**Computed ionisation energy and minimum direct gap of selected films with (001) faces**

This table collects calculated ionisation energy and minimum direct gap for 6 films with (001) faces. All values come from HSEsol calculations carried out in VASP. All structures used here had first been relaxed with PBE.

| crystal | crystal structure | film | ionisation energy (eV) | minimum direct gap (eV) |
|---|---|---|---|---|
| MgO(001) | Pm-3n | 3.8 Å | 4.60 | 0.732 |
| Si(001) | diamond | 17.8 Å, H-capped | 5.27 | 1.482 |
| SiGe(001) | Pnma | 3.4 Å, H-capped | 5.30 | 2.119 |
| SnO2(001) | rutile | 6.5 Å | 8.27 | 2.225 |
| ZrTiO4(001) | P2/c | 7.7 Å | 7.30 | 3.986 |
| SiO2(001) | P4_12_12 | 12.4 Å | 9.39 | 5.404 |

At one end of the range stands SiO2(001), with an ionisation energy of 9.39 eV. At the other stands MgO(001), with 4.60 eV. Crystals with a larger minimum direct gap tend to have a higher ionisation energy as well, although the relation is not strict. Compared with SnO2(001), ZrTiO4(001) has the larger minimum direct gap (3.986 eV against 2.225 eV) and yet the lower ionisation energy (7.30 eV against 8.27 eV).